For 13 films with (111) faces we calculated the surface energy and mean nearest-neighbour distance with PET-OMAD-S, using UPET. The results are collected in the table below.

| crystal | crystal structure | film | surface energy (J/m²) | mean nearest-neighbour distance (Å) |
|---|---|---|---|---|
| Cu2O(111) | Pn-3m | 10.0 Å | 0.846 | 1.8243 |
| Ir2P(111) | antifluorite | 9.7 Å | 2.297 | 2.3701 |
| V(111) | bcc | 16.2 Å | 2.772 | 2.4654 |
| Al2Pt(111) | antifluorite | 3.4 Å | 1.185 | 2.4779 |
| Mo(111) | bcc | 10.0 Å | 3.222 | 2.5692 |
| PtRu3(111) | Cu3Au type | 8.8 Å | 2.319 | 2.5792 |
| W(111) | bcc | 6.4 Å | 3.834 | 2.6014 |
| Rh(111) | fcc | 10.9 Å | 2.169 | 2.6271 |
| Nb(111) | bcc | 8.6 Å | 2.401 | 2.6763 |
| Ta(111) | bcc | 8.5 Å | 2.830 | 2.6959 |
| Pd(111) | fcc | 18.2 Å | 1.545 | 2.7361 |
| LiAu3(111) | Cu3Au type | 4.6 Å | 0.874 | 2.7922 |
| Zr3Al(111) | Cu3Au type | 7.6 Å | 1.673 | 2.9865 |

The highest surface energy in the table is that of W(111) (3.834 J/m²), and the lowest is that of Cu2O(111) (0.846 J/m²). We find no evident correlation between the surface energy and the mean nearest-neighbour distance across these crystals.